**Computed mean nearest-neighbour distances for a set of crystals of space group P2_13**

For 8 crystals of space group P2_13, the mean nearest-neighbour distances are given in the following table. The values were obtained from calculations with LDA in Quantum ESPRESSO. The mean atomic mass in the table is not a result of the calculations. It follows directly from the formula.

<table>
<tr><th>crystal</th><th>mean nearest-neighbour distance (Å)</th><th>mean atomic mass (u)</th></tr>
<tr><td>MnGe</td><td>2.3293</td><td>63.78</td></tr>
<tr><td>CoSi</td><td>2.2803</td><td>43.51</td></tr>
<tr><td>GaPt</td><td>2.5724</td><td>132.40</td></tr>
<tr><td>OsSi</td><td>2.3625</td><td>109.16</td></tr>
<tr><td>AlPt</td><td>2.5770</td><td>111.03</td></tr>
<tr><td>FeSi</td><td>2.2403</td><td>41.97</td></tr>
<tr><td>ZrSO</td><td>2.2283</td><td>46.43</td></tr>
<tr><td>RhSn</td><td>2.6667</td><td>110.81</td></tr>
</table>

In general, the mean atomic mass tends to be higher where the mean nearest-neighbour distance is larger. This is a tendency, not a strict rule. Not all crystals follow the trend, as RhSn and GaPt show. The mean nearest-neighbour distance is larger for RhSn (2.6667 Å versus 2.5724 Å), but the mean atomic mass of RhSn, 110.81 u, is lower than that of GaPt, 132.40 u. The mean nearest-neighbour distance ranges from 2.2283 Å for ZrSO to 2.6667 Å for RhSn.